The rows hold 8 crystals of three elements. Their formation energy and effective electron mass are calculated values, obtained with WC in GPAW. The mean atomic masses need no calculation. The formulas fix them.

<table>
<tr><th>crystal</th><th>formation energy (eV/atom)</th><th>electron mass (mₑ)</th><th>mean atomic mass (u)</th></tr>
<tr><td>TiSiO4 (Cmmm)</td><td>-2.8526</td><td>0.82</td><td>23.3</td></tr>
<tr><td>ZrSi5C6 (P31m)</td><td>-0.1664</td><td>0.56</td><td>25.3</td></tr>
<tr><td>CaTiO3 (cubic perovskite)</td><td>-3.1675</td><td>0.54</td><td>27.2</td></tr>
<tr><td>CaZrO3 (cubic perovskite)</td><td>-3.2186</td><td>0.50</td><td>35.9</td></tr>
<tr><td>MgAl2S4 (spinel)</td><td>-1.2542</td><td>0.39</td><td>29.5</td></tr>
<tr><td>ScGa3O6 (R3)</td><td>-2.3174</td><td>0.31</td><td>35.0</td></tr>
<tr><td>Al2TeC (I-42d)</td><td>-0.1709</td><td>0.29</td><td>48.4</td></tr>
<tr><td>LiGaSe2 (I-42d)</td><td>-0.8835</td><td>0.23</td><td>58.7</td></tr>
</table>

Crystals with a higher mean atomic mass tend to have a smaller effective electron mass. CaZrO3 and MgAl2S4 go against this. CaZrO3 has the higher mean atomic mass (35.9 u against 29.5 u) but the larger effective electron mass (0.50 mₑ against 0.39 mₑ). Averaged over the 4 crystals that contain oxygen, the effective electron mass is 0.54 mₑ. Over all other crystals it is 0.37 mₑ. At the top for effective electron mass stands TiSiO4, with 0.82 mₑ. At the bottom stands LiGaSe2, with 0.23 mₑ.